We calculated the formation energy and elastic constant C11 of 14 crystals that contain molybdenum with MACE-MPA-0 in MACE 0.3.16, and the results are listed below.

| crystal | structure | formation energy (eV/atom) | C11 (GPa) |
|---|---|---|---|
| MnFeMo2 | P4/mmm | 0.1308 | 224 |
| NbVMo2 | P4/mmm | −0.0786 | 330 |
| NbRu6Mo | P-6m2 | −0.0984 | 455 |
| Al10CoMo | R-3 | −0.1687 | 179 |
| NbMoSiC | P3m1 | −0.2056 | 300 |
| CrWMo2N4 | P3m1 | −0.3889 | 621 |
| CrMo2N3 | P-3m1 | −0.4194 | 636 |
| MnMoB2 | I-4m2 | −0.4547 | 452 |
| Ti2WMoC2 | P3m1 | −0.5033 | 449 |
| Al3Ru4Mo | I4/mmm | −0.5506 | 439 |
| ZrMoN2 | P-3m1 | −0.7445 | 376 |
| ZrMoCS | P-6m2 | −0.7914 | 268 |
| TiMoN | R3m | −0.8290 | 320 |
| V4MoN5 | R-3m | −0.8655 | 387 |

The formation energy does not follow the elastic constant C11 in any obvious way across this set of crystals. If we split the table, the 3 crystals that contain niobium come to a mean formation energy of −0.1275 eV/atom, against −0.5077 eV/atom for all others. Looking down the formation energy column, the largest value belongs to MnFeMo2 (0.1308 eV/atom) and the smallest to V4MoN5 (−0.8655 eV/atom).